### Summary of computed formation energy, volume per atom and density for crystals of space group P-6m2 that contain nitrogen

Calculations with PBE+D3(BJ), carried out in VASP 6.6.1, gave the formation energy, volume per atom and density of 12 crystals of space group P-6m2 that contain nitrogen shown in the table.

```
crystal,formation energy (eV/atom),volume per atom (Å³),density (g/cm³)
B7SbN8,0.36,10.7,3.001
ScB3N4,0.19,10.7,2.585
InB2N3,0.10,11.6,4.243
B4SbN3,1.22,12.8,3.368
AlGa3B2N6,-0.02,13.6,3.489
BePbN2,1.24,14.4,7.022
TaMoBr2N2,-0.12,15.0,8.555
AlGa3B4As4N4,0.09,15.6,4.237
HgGeN2,1.24,16.2,7.708
AlIn2N3,0.23,18.1,4.566
AlIn3N4,0.31,18.5,4.794
ScNbI2N2,-0.60,19.4,5.992
```

The density tended to be higher where the volume per atom was larger, with some exceptions. For AlIn3N4 and TaMoBr2N2, the relation was reversed: AlIn3N4 had the larger volume per atom (18.5 Å³, compared with 15.0 Å³), yet its density (4.794 g/cm³) was lower than that of TaMoBr2N2 (8.555 g/cm³). Density equals the mean atomic mass over the volume per atom. For masses in u and volumes in Å³, a factor of 1.6605 converts the result to g/cm³. The 6 crystals that contain boron had a mean volume per atom of 12.5 Å³, compared with 16.9 Å³ for the remainder.